**Calculated defect formation energy and maximum shift of a host atom of point defects in crystals that contain nitrogen**

This table summarizes calculated values of defect formation energy and maximum shift of a host atom for 15 point defects in crystals that contain nitrogen. Each value comes from PET-OMat-S, as implemented in UPET.

```
crystal,crystal structure,defect,defect formation energy (eV),max. shift of a host atom (Å)
AlGa2AsN2,P3m1,"Al-on-Ga antisite (4-fold site), cell of 24 atoms",-0.80,0.037
ZrHfN2,P4/mmm,"Zr-on-Hf antisite, −0.8% biaxial strain in the (001) plane, cell of 32 atoms",-0.05,0.044
AlGaIn2N4,I-4,"Al-on-Ga antisite, cell of 32 atoms",-1.86,0.058
TiN,I4/mmm,"Ti vacancy, −1% biaxial strain in the (001) plane, cell of 31 atoms",-0.40,0.060
ZrNbN2,P-6m2,"Zr vacancy, cell of 35 atoms",2.01,0.074
Sc2InN3,I4/mmm,"In-on-Sc antisite, cell of 30 atoms",4.54,0.083
Si3Ge3N8,P-6,"Ge-on-Si antisite, cell of 28 atoms",2.50,0.092
TiMoCN,P3m1,"C-on-N antisite (next to 6 Mo), cell of 32 atoms",0.88,0.098
Ga3AlN4,Cm,"N vacancy (site 3 of 4), cell of 31 atoms",3.25,0.102
Zr3CN2,P-3m1,"Zr vacancy (next to 3 C and 3 N), cell of 23 atoms",5.06,0.118
Al3B5N8,Cm,"Al vacancy (site 1 of 3), cell of 31 atoms",6.81,0.217
Sc3AlIn2N6,P31m,"Sc vacancy, cell of 35 atoms",9.81,0.302
InAlN2,P3m1,"N-on-Al antisite, cell of 36 atoms",7.18,0.366
GaBN2,P3m1,"N vacancy (next to 3 B and 1 Ga), cell of 35 atoms",2.76,0.404
TaMoN2,P-3m1,"C interstitial, cell of 37 atoms",4.23,0.935
```

Crystals with a higher defect formation energy tend to have a larger maximum shift of a host atom as well. Among the departures from this tendency is the Zr vacancy in Zr3CN2. Its defect formation energy of 5.06 eV exceeds the 2.76 eV of the N vacancy in GaBN2, whereas its maximum shift of a host atom (0.118 Å) is smaller than the 0.404 Å found for the N vacancy in GaBN2. The comparison of the Al vacancy in Al3B5N8 with the C interstitial in TaMoN2 gives a further case of this kind. With a defect formation energy of 6.81 eV, the Al vacancy in Al3B5N8 lies above the C interstitial in TaMoN2 at 4.23 eV, and still its maximum shift of a host atom (0.217 Å) is smaller than that of the C interstitial in TaMoN2 (0.935 Å). In terms of maximum shift of a host atom, the table spans from the Al-on-Ga antisite in AlGa2AsN2, at 0.037 Å, up to the C interstitial in TaMoN2, at 0.935 Å. These energies describe neutral defects and are referred to the pure elements as the source and sink of atoms.